Point defects in crystals that contain oxygen: substitution energy and change in volume per atom

The substitution energy and change in volume per atom of 7 point defects in crystals that contain oxygen in this table come from PBEsol calculations in the unnamed code.

```
crystal      crystal structure                      defect  substitution energy (eV)  change in volume (%)
Zr3HfO8                  I-42m  Ti-doped, cell of 24 atoms                     1.411                  -0.7
CsOs2O6                  Fd-3m   H-doped, cell of 36 atoms                     2.319                  -0.4
Ba4Ti2PtO10               Cmce   K-doped, cell of 34 atoms                     3.619                   0.5
HfNb3O8                   Immm   F-doped, cell of 24 atoms                     0.368                   0.7
La5Sn3O                 I4/mcm   S-doped, cell of 36 atoms                     2.971                   1.3
SrTiO3                  I4/mcm  Br-doped, cell of 40 atoms                     5.000                   4.5
CaAl2O4                 P2_1/m  Sn-doped, cell of 28 atoms                     6.207                   5.6
```

A higher substitution energy is mostly found in crystals whose change in volume per atom is larger. Compare F-doped HfNb3O8 and H-doped CsOs2O6: the change in volume per atom is larger for F-doped HfNb3O8 (0.7 %, against -0.4 %), but the substitution energy is lower (0.368 eV, against 2.319 eV). Substitution energy ranges from 0.368 eV for F-doped HfNb3O8 to 6.207 eV for Sn-doped CaAl2O4.

The defects are neutral. Their energies refer to atoms exchanged with the pure elements.